I calculated the density, mean nearest-neighbour distance and band gap for 8 crystals of space group P3m1 that contain selenium with PBE, using Quantum ESPRESSO 7.5, and put the results in the table below. The mean atomic mass is taken from the formula, not from any of the calculations. Volumes from PBE are typically slightly too large, so the densities are slightly underestimated. Calculations of this kind can't show whether all of these crystals can be made. A few of them exist only on paper so far.

| crystal | density (g/cm³) | mean nearest-neighbour distance (Å) | band gap (eV) | mean atomic mass (u) |
|---|---|---|---|---|
| Cd5HgSe4S2 | 5.500 | 2.63 | 0.222 | 95.2 |
| Cd6TeSe4S | 5.259 | 2.67 | 0.000 | 95.8 |
| InSbSe2 | 4.012 | 2.76 | 0.913 | 98.6 |
| Na2Li2Se3S | 3.072 | 2.63 | 0.456 | 41.1 |
| Be3Cd3Se2S4 | 4.290 | 2.28 | 0.949 | 54.2 |
| Zn6TeSe4S | 5.025 | 2.47 | 0.317 | 72.3 |
| Hg6TeSe4S | 7.462 | 2.70 | 0.000 | 139.9 |
| MgZn3Se4 | 4.576 | 2.49 | 1.349 | 67.0 |

Broadly, the crystals with a larger band gap are the ones with a lower density, though there are exceptions. One exception is MgZn3Se4 compared with Na2Li2Se3S: the band gap of MgZn3Se4 is larger (1.349 eV against 0.456 eV), but its density is higher, at 4.576 g/cm³ against 3.072 g/cm³.